We calculated the ionisation energy, band gap and electron affinity of 9 films with (10-11) faces with HSE06@PBE as implemented in GPAW, and the values are collected in the table. All crystal structures had been relaxed with PBEsol before these calculations.

```
crystal,crystal structure,film,ionisation energy (eV),band gap (eV),electron affinity (eV)
C(10-11),R-3,"4.0 Å, H-capped",5.3,4.488,0.9
La2O3(10-11),P-3m1,8.9 Å,3.4,2.493,0.9
Li2ZrN2(10-11),P-3m1,10.0 Å,4.2,2.433,1.8
NaNbO3(10-11),R-3,17.7 Å,7.7,5.818,1.9
SrCd2As2(10-11),P-3m1,10.2 Å,4.2,1.253,2.9
Al2O3(10-11),R-3c,7.9 Å,8.7,5.592,3.1
CaCd2Sb2(10-11),P-3m1,7.1 Å,4.8,1.399,3.4
Si(10-11),P6_3/mmc,"10.3 Å, H-capped",5.0,1.518,3.5
AlGaO3(10-11),R-3,16.1 Å,8.4,4.576,3.8
```

Of the crystals in the table, Al2O3(10-11) had the highest ionisation energy (8.7 eV) and La2O3(10-11) the lowest ionisation energy (3.4 eV). On the whole, the band gap and the ionisation energy rose together: crystals whose band gap was larger mostly also had a higher ionisation energy. Compared with CaCd2Sb2(10-11), La2O3(10-11) had a larger band gap (2.493 eV against 1.399 eV) but a lower ionisation energy (3.4 eV against 4.8 eV), contrary to the trend.